Results for films that contain copper: work function and density of states near the Fermi level

This table holds calculated work function and density of states near the Fermi level for 8 films that contain copper. The calculations were done in VASP at the PBEsol level.

\begin{tabular}{lrrrr}
\hline
crystal & crystal structure & film & work function (eV) & DOS within 0.2 eV of the Fermi level (states/eV per atom) \\
\hline
Cu7Ag2(110) & – & 11 Å, Ag at the surface & 4.27 & 0.3 \\
ZnCu6(11-20) & R-3m & 3.8 Å & 4.30 & 0.4 \\
MgAl2Cu(001) & – & 14 Å, Al at the surface & 4.29 & 0.4 \\
Cu3Si(100) & I4/mmm & 3.6 Å & 4.40 & 0.4 \\
CuTe(110) & rock salt & 9.5 Å & 4.67 & 0.5 \\
CoCu(100) & C2/m & 12.1 Å & 4.97 & 0.9 \\
AlCo3Cu5(100) & – & 8 Å, Co at the surface & 4.55 & 1.1 \\
Ni2CuRu2(001) & C2/m & 10.8 Å & 5.06 & 1.5 \\
\hline
\end{tabular}

- On the whole, a larger work function goes together with a higher density of states near the Fermi level in this table.
- One exception is CuTe(110). Its work function is larger than that of AlCo3Cu5(100) (4.67 eV against 4.55 eV), and still its density of states near the Fermi level, at 0.5 states/eV per atom, is lower than that of AlCo3Cu5(100), at 1.1 states/eV per atom.
- Of the crystals in the table, Ni2CuRu2(001) has the largest work function (5.06 eV) and Cu7Ag2(110) the smallest (4.27 eV).